Each of the 14 crystals of two elements below is given with its density, isotopically pure lattice thermal conductivity at 300 K and volume per atom. These were calculated with r2SCAN+rVV10 in the unnamed code.

```
crystal	density (g/cm³)	lattice thermal conductivity at 300 K, single isotopes (W/(m K))	volume per atom (Å³)
WSe2 (R3m)	9.13	41	20.716
BN (zinc blende)	3.51	1828	5.865
MoTe2 (R3m)	7.53	19	25.824
BN (wurtzite)	3.50	1306	5.882
WTe2 (P6_3/mmc)	9.46	20	25.694
BN (P6_3/mmc)	2.31	284	8.912
MoSe2 (R3m)	6.81	38	20.644
MoS2 (P6_3/mmc)	4.90	82	18.073
WS2 (P6_3/mmc)	7.57	186	18.119
MoTe2 (P6_3mc)	7.45	18	26.076
WS2 (R3m)	7.58	183	18.117
WSe2 (P6_3/mmc)	9.15	43	20.667
MoSe2 (P6_3/mmc)	6.80	39	20.651
WTe2 (R3m)	9.38	19	25.904
```

BN (zinc blende) has the highest isotopically pure lattice thermal conductivity at 300 K in the table, 1828 W/(m K). MoTe2 (P6_3mc) has the lowest isotopically pure lattice thermal conductivity at 300 K, 18 W/(m K). The isotopically pure lattice thermal conductivity at 300 K and the volume per atom tend to run opposite. A higher isotopically pure lattice thermal conductivity at 300 K usually comes with a smaller volume per atom. One exception is WSe2 (R3m) against MoSe2 (R3m). WSe2 (R3m) has the higher isotopically pure lattice thermal conductivity at 300 K (41 W/(m K) against 38 W/(m K)), but its volume per atom is larger: 20.716 Å³ against 20.644 Å³.